# Volume per atom and formation energy for a set of crystals of two elements

The values in the table below are the volume per atom and formation energy of 7 crystals of two elements, calculated with PBE using SIESTA.

| crystal | structure | volume per atom (Å³) | formation energy (eV/atom) |
|---|---|---|---|
| Li2Ag5 | C2/m | 16.939 | −0.112 |
| Ti3Mo4 | C2/m | 16.060 | −0.128 |
| Nb2N | P-31m | 13.623 | −1.084 |
| NbN | NiAs type | 10.809 | −1.360 |
| TiO2 | rutile | 10.672 | −3.115 |
| WN | rock salt | 10.433 | 0.149 |
| Cr2N | P-31m | 9.675 | −0.522 |

As far as this table goes, the volume per atom shows no clear dependence on the formation energy. The formation energy ranges from −3.115 eV/atom for TiO2 up to 0.149 eV/atom for WN.